The following data cover 8 elemental crystals. Their maximum zone-centre phonon frequency without LO shift and density were calculated with revPBE, using SIESTA 5.4.2.

| crystal | max. phonon at Γ, no LO shift (cm⁻¹) | density (g/cm³) |
|---|---|---|
| Ti (hcp) | 172 | 4.48 |
| Ag (hcp) | 168 | 9.81 |
| Al (P6_3/mmc) | 320 | 2.73 |
| Ir (hcp) | 197 | 21.71 |
| Li (hcp) | 321 | 0.56 |
| Si (diamond) | 511 | 2.23 |
| Hf (hcp) | 102 | 12.98 |
| Cu (hcp) | 251 | 8.62 |

Of the crystals listed, Ir has the highest density (21.71 g/cm³) and Li the lowest density (0.56 g/cm³). Where the maximum zone-centre phonon frequency without LO shift is higher, the density is generally lower. One departure from the tendency involves Ir and Ag. Although Ir has the higher maximum zone-centre phonon frequency without LO shift of the two, at 197 cm⁻¹ against 168 cm⁻¹, its density of 21.71 g/cm³ is higher than the 9.81 g/cm³ of Ag.